## Volume per atom, effective hole mass and density across a set of crystals that contain gallium

Each row of the table is one of 17 crystals that contain gallium, and the columns give the volume per atom, effective hole mass and density. These values were obtained by calculation with PW91 in SIESTA.

| crystal | structure | volume per atom (Å³) | hole mass (mₑ) | density (g/cm³) |
|---|---|---|---|---|
| Ga2AsP | P-4m2 | 22.660 | 0.11 | 4.49 |
| ScGaSb2 | P3m1 | 33.284 | 0.12 | 4.47 |
| AlGaAg2Te4 | I-4 | 31.982 | 0.17 | 5.34 |
| Ga2InP3 | Cmc2_1 | 22.954 | 0.19 | 4.19 |
| GaP | zinc blende | 21.228 | 0.19 | 3.94 |
| Al2Ga2AsP3 | Cm | 21.886 | 0.21 | 3.43 |
| Al2GaSb2As | Pm | 28.159 | 0.26 | 4.35 |
| GaBP2 | R3m | 16.393 | 0.27 | 3.61 |
| AlGa2N3 | P3m1 | 11.480 | 0.46 | 5.03 |
| GaAl3N4 | P3m1 | 10.994 | 0.70 | 3.90 |
| GaInCu2O4 | P2/m | 12.884 | 1.23 | 6.05 |
| Sr6AlGaN6 | P-6 | 19.555 | 1.46 | 4.28 |
| YGaN2 | P-4m2 | 15.124 | 1.49 | 5.12 |
| AlGaIn2O6 | P-6m2 | 11.803 | 1.80 | 5.94 |
| CaGa2Se4 | I-4 | 27.223 | 1.92 | 4.32 |
| ScAlGa2O6 | R3 | 10.264 | 2.18 | 4.97 |
| Al3GaO6 | Cm | 10.079 | 3.51 | 4.06 |

Of all the crystals listed, Al3GaO6 has the largest effective hole mass and Ga2AsP the smallest effective hole mass, with 3.51 mₑ and 0.11 mₑ. A crystal with a larger volume per atom will, more often than not, have a smaller effective hole mass. CaGa2Se4 and GaBP2 run against this tendency. CaGa2Se4 has the larger volume per atom of the two (27.223 Å³ and 16.393 Å³), while its effective hole mass is larger (1.92 mₑ and 0.27 mₑ). Al2GaSb2As and Ga2AsP break the trend as well: Al2GaSb2As has the larger volume per atom (28.159 Å³ against 22.660 Å³), yet its effective hole mass of 0.26 mₑ is larger than the 0.11 mₑ of Ga2AsP.